**Band gap, mean nearest-neighbour distance and electron affinity of films with (110) faces that contain arsenic**

Below are 7 films with (110) faces that contain arsenic. Their band gap, mean nearest-neighbour distance and electron affinity come from calculations with PBE in VASP.

| crystal | crystal structure | film | band gap (eV) | mean nearest-neighbour distance (Å) | electron affinity (eV) |
|---|---|---|---|---|---|
| BAs(110) | zinc blende | 10.2 Å | 0.4 | 2.0524 | 4.728 |
| In2AsN(110) | – | 9 Å, N at the surface | 0.2 | 2.3240 | 4.654 |
| Al5As3P2(110) | – | 10 Å, P at the surface | 0.8 | 2.4120 | 4.580 |
| Ga5Sb3As2(110) | – | 11 Å, As at the surface | 0.3 | 2.5906 | 4.276 |
| MgSnAs2(110) | I-42d | 8.7 Å | 0.9 | 2.6060 | 4.288 |
| In5Sb2As3(110) | – | 11 Å, Sb at the surface | 0.3 | 2.6820 | 4.123 |
| LiCdAs(110) | half-Heusler | 6.7 Å | 0.5 | 2.6889 | 3.774 |

The largest mean nearest-neighbour distance belongs to LiCdAs(110), with 2.6889 Å. The smallest mean nearest-neighbour distance belongs to BAs(110), with 2.0524 Å. In most cases, a larger electron affinity goes with a smaller mean nearest-neighbour distance. There may be exceptions. An exception is MgSnAs2(110). Its electron affinity is larger than that of Ga5Sb3As2(110), at 4.288 eV against 4.276 eV. Its mean nearest-neighbour distance is larger, though, at 2.6060 Å against 2.5906 Å.